The table lists the mean nearest-neighbour distance and band gap of 9 sheets that contain phosphorus. All values were calculated with PBE in Quantum ESPRESSO.

| crystal | mean nearest-neighbour distance (Å) | band gap (eV) |
|---|---|---|
| PbPS3 | 2.243 | 2.1 |
| ZnAlGaP2I2 | 2.410 | 1.8 |
| SiPS3 | 2.133 | 1.5 |
| Ga2SbPSe6 | 2.452 | 0.8 |
| ZrTiP2Cl2 | 2.516 | 0.0 |
| TaInPCl | 2.533 | 0.0 |
| Fe2SbPSe6 | 2.353 | 0.0 |
| TaInPI | 2.626 | 0.0 |
| TaInPBr | 2.573 | 0.0 |

The table shows a tendency. A larger band gap usually comes with a smaller mean nearest-neighbour distance. An exception appears with Ga2SbPSe6 and Fe2SbPSe6. With 0.8 eV, Ga2SbPSe6 has the larger band gap, while Fe2SbPSe6 has 0.0 eV. The mean nearest-neighbour distance of Ga2SbPSe6, 2.452 Å, is larger than the 2.353 Å of Fe2SbPSe6. Sorted by mean nearest-neighbour distance, the table starts with SiPS3 at 2.133 Å. It ends with TaInPI at 2.626 Å.